Films that contain arsenic: electron affinity, minimum direct gap and ionisation energy

The table lists electron affinity, minimum direct gap and ionisation energy for 8 films that contain arsenic, calculated with PBE in VASP. All geometries come from an earlier relaxation with r2SCAN.

```
crystal            crystal structure    film  electron affinity (eV)  minimum direct gap (eV)  ionisation energy (eV)
GaAs(10-10)                 wurtzite  13.7 Å                    3.99                     0.84                    4.83
Ga3In3Sb2As4(010)                 Cm  19.2 Å                    4.23                     0.27                    4.51
Tl3AsSe2S(010)                    Cm   9.6 Å                    3.29                     1.44                    4.64
In3SbAsP(100)                   Imm2   4.4 Å                    3.74                     1.00                    4.74
CdGeAs2(110)                   I-42d  12.6 Å                    4.31                     0.71                    4.98
InAs(110)                zinc blende  10.7 Å                    4.19                     0.64                    4.84
Al2GaAs3(100)                   Imm2  12.1 Å                    4.14                     1.34                    5.18
AlGa4As5(100)                   Imm2   8.1 Å                    3.94                     1.08                    5.02
```

Where the electron affinity is larger, the minimum direct gap is usually smaller. An exception: Al2GaAs3(100) has a larger electron affinity than In3SbAsP(100) (4.14 eV against 3.74 eV), while its minimum direct gap is larger (1.34 eV against 1.00 eV). CdGeAs2(110) has the largest electron affinity in the table, 4.31 eV, and Tl3AsSe2S(010) the smallest, 3.29 eV.